### Calculated density and density of states near the Fermi level of crystals that contain copper

For 17 crystals that contain copper, we calculated the density and density of states near the Fermi level with r2SCAN, using VASP. The results are collected in the table below. The mean atomic mass in the table is not a calculated quantity. It follows directly from the chemical formula.

```
crystal,structure,density (g/cm³),DOS within 0.2 eV of the Fermi level (states/eV per atom),mean atomic mass (u)
Cu3Au3Sn2,Amm2,12.414,0.26,127
CuAu2Sn,P-6m2,12.055,0.33,144
Cu4Mo,I4/m,9.351,0.79,70
Cu2AgSn,Amm2,9.298,0.25,88
NiCu5Sn2,Pmm2,9.265,0.33,77
CoNi2Cu2,R3m,9.213,0.80,61
NbCu,R-3m,8.548,0.83,78
AlCu7,P-6m2,8.313,0.24,59
Al2Ni2CuPt,P-4m2,7.869,0.59,72
Al2NiCu4Ag,R3m,7.793,0.29,59
InCuSn,P3m1,7.755,0.31,99
Cu4SnN4,P-43m,6.646,0.68,48
CuTe,zinc blende,6.374,0.73,96
Cu4AgS4,P-3m1,5.377,0.24,54
AlCu,NiAs type,4.995,0.37,45
Mg2CuGe,F-43m,4.527,0.40,46
Al3Cu,Cmmm,4.097,0.34,36
```

The density ranges from 4.097 g/cm³ for Al3Cu to 12.414 g/cm³ for Cu3Au3Sn2. The density and the mean atomic mass largely go together in this set: a higher density usually comes with a higher mean atomic mass.

The trend does not hold for Cu4Mo and InCuSn. Although the density of Cu4Mo is higher (9.351 g/cm³ versus 7.755 g/cm³), its mean atomic mass (70 u) is lower than that of InCuSn (99 u). Although the atoms of InCuSn are heavier, it is the less dense of the two because they take up more room, at 21.20 Å³ per atom against 12.44 Å³ for Cu4Mo. A second exception is CoNi2Cu2, which has a higher density than CuTe (9.213 g/cm³ against 6.374 g/cm³), yet its mean atomic mass is lower than that of CuTe (61 u against 96 u). Since density is the mean atomic mass divided by the volume per atom, the more spacious packing of CuTe (24.90 Å³, against 10.94 Å³ for CoNi2Cu2) explains why it is less dense despite its heavier atoms.